For 19 crystals of four elements, the formation energy and density were calculated with rVV10, using the unnamed plane-wave code. The results are collected in the following table. The mean atomic mass listed in the table followed from the formula alone, not from the calculations.

```
crystal,structure,formation energy (eV/atom),density (g/cm³),mean atomic mass (u)
GaInGe2Te6,P312,-0.1247,5.675,109.5
H2C4SN,P2_1/c,-0.0062,1.737,12.0
ScNbSn2F6,Amm2,-2.3748,4.938,48.9
InAuB2C2,P-3m1,0.4047,7.648,59.6
ZrWSe3S,P3m1,-0.8272,6.588,90.7
TiAl2GaAs4,P-4m2,-0.3431,4.026,58.9
Nb2Si3Sn2C3,P3m1,0.3812,5.704,54.4
TiCrBr2O2,Pmm2,-1.9722,4.399,48.6
In2B4Sb3N3,P3m1,0.4386,5.702,56.7
GaB2Sb2P,Amm2,0.6426,4.308,61.0
TaSi3Ge2C2,P3m1,0.2158,5.745,54.3
TiMo3Te4S4,P3m1,-0.5654,6.020,81.2
Sn2Te2SeS,Cm,-0.1467,5.322,100.6
ZrSnSeS3,P3m1,-1.0009,4.393,64.2
Si4Sn4Te9S3,P1,-0.2329,4.760,91.6
Nb2W2MoS10,Cm,-1.0209,5.651,64.7
AlSiPbH,P3m1,0.2294,5.580,65.8
Zr3Si4Ge4C3,R3m,0.1986,4.778,50.9
TiWTe2S2,P-6m2,-0.5772,6.786,91.8
```

- The formation energy ranged from −2.3748 eV/atom for ScNbSn2F6 to 0.6426 eV/atom for GaB2Sb2P.
- Across these crystals, the formation energy did not follow the density in any recognisable way.
- The mean formation energy was 0.4953 eV/atom for the 3 crystals that contain boron and −0.5104 eV/atom for the others.